The following table summarizes calculated density and lattice parameter a for 10 crystals with the hcp structure. The calculations employed PET-MAD-S 1.6 as implemented in UPET.

```
crystal  density (g/cm³)   a (Å)
Au                18.303  2.9030
Sc                 2.959  3.3110
Zr                 6.417  3.2419
Pd                11.761  2.7538
Y                  4.396  3.6747
Ir                22.232  2.7309
Rh                12.345  2.7038
Ti                 4.556  2.9337
Os                22.476  2.7384
Cu                 9.214  2.5269
```

The largest lattice parameter a in the table, 3.6747 Å, belongs to Y, and the smallest, 2.5269 Å, to Cu. Crystals with a larger lattice parameter a tend to have a lower density. This tendency is not without exceptions. Although Au has the larger lattice parameter a (2.9030 Å against 2.5269 Å for Cu), its density of 18.303 g/cm³ is higher than that of Cu, 9.214 g/cm³.